# Results for crystals of three elements: maximum atomic spin moments

This table collects the maximum atomic spin moments of 8 crystals of three elements. The values come from r2SCAN calculations carried out in GPAW 26.7.0. The column of mean atomic mass derives from composition alone.

```
crystal   structure  mean atomic mass (u)  max. spin moment of an atom (μB)
CrCu2O4        Imma                  34.7                              2.33
MnCuO2          P-1                  37.6                              3.64
MnCdO3       I4/mcm                  43.1                              2.78
MnNi2O4      spinel                  33.8                              3.59
CeGa2Pd2     P4/nmm                  98.5                              0.70
CrGe2Se3       Immm                  72.4                              3.53
Al2CuO4        Imma                  25.9                              0.68
K2ReBr6       Fm-3m                  82.6                              2.30
```

The largest maximum atomic spin moment in the table belongs to MnCuO2 (3.64 μB), the smallest to Al2CuO4 (0.68 μB). Sorting by mean atomic mass gives no consistent order in maximum atomic spin moment. Averaged over the 3 crystals that contain manganese, the maximum atomic spin moment is 3.34 μB. The remaining crystals average 1.91 μB.